Here are 15 crystals that contain aluminium with their Debye temperature and density. None of these numbers were measured. They come from MACE-MPA-0 calculations run in MACE.

```
crystal        structure  elastic Debye temperature (K)  density (g/cm³)
AlIn2BO6             R32                         471.35              5.2
Zr4MnAl7            Amm2                         486.86              4.8
AlIn3Sb2As2         Cmm2                         210.49              5.1
La2AlGaO6           C2/m                         443.88              6.7
Al3CoAg2            P3m1                         324.56              6.5
AlGaW6              Pm-3                         389.60             16.0
YAl2         cubic Laves                         452.65              3.9
ScAl2InN4           P2/m                         736.49              5.4
AlFeMo              I4mm                         456.99              7.5
AlGa2N3            P-3m1                         710.61              6.2
AlAgTe2              R3m                         138.44              5.1
AlGa3Sb2N2            Cm                         217.35              5.5
V3AlC2          P6_3/mmc                         753.17              5.2
Al4CoNi3Si4           Cm                         414.47              4.5
TiAl6Co            P-6m2                         504.15              3.6
```

The density and the Debye temperature vary here without a clear connection. AlGaW6 has the highest density in the table, at 16.0 g/cm³. TiAl6Co has the lowest, at 3.6 g/cm³. By density, ScAl2InN4 and AlGa3Sb2N2 are almost twins, at 5.4 g/cm³ and 5.5 g/cm³. By Debye temperature they are not. It is 736.49 K for ScAl2InN4 and 217.35 K for AlGa3Sb2N2.